Calculations with optB86b-vdW in VASP were carried out for 17 crystals that contain cobalt, and the resulting volume per atom, formation energy and density are collected in the table.

```
crystal         structure  volume per atom (Å³)  formation energy (eV/atom)  density (g/cm³)
Cr2TlCo           Heusler                15.031                        0.75           10.145
AlCo2Ag2As           P3m1                14.944                        0.06            8.065
MnCo              WC type                10.173                       -0.02            9.294
MnCo5Pt2           I4/mmm                12.131                       -0.05           12.657
CoAgSn8              C222                23.991                       -0.06            7.728
CoCuSn8              C222                23.134                       -0.06            7.696
TiCo                 R-3m                13.197                       -0.11            6.719
CoAuSn8              C222                23.855                       -0.12            8.392
CoNiSn8              C222                22.492                       -0.13            7.880
AlGaCo       half-Heusler                14.785                       -0.25            5.827
Co2SiGe            P2_1/m                12.353                       -0.37            7.346
CoNi2Si6             Immm                13.000                       -0.41            4.894
TiCo            CsCl type                12.834                       -0.42            6.909
Al2Co              P4/mmm                14.751                       -0.43            4.236
Co2P         antifluorite                11.261                       -0.59            7.316
Ti3Co3Si2Sn         P-62m                13.958                       -0.62            6.547
Ti3Co3Si2Ge         P-62m                13.092                       -0.72            6.330
```

On the whole, density increases along with formation energy: where the formation energy is higher, the density is usually higher too. A counterexample is given by AlGaCo and Co2P. Although AlGaCo has the higher formation energy (-0.25 eV/atom against -0.59 eV/atom), a lower density is obtained for it (5.827 g/cm³ against 7.316 g/cm³). A mean formation energy of -0.53 eV/atom is obtained for the 4 crystals that contain silicon, compared with -0.11 eV/atom for the others.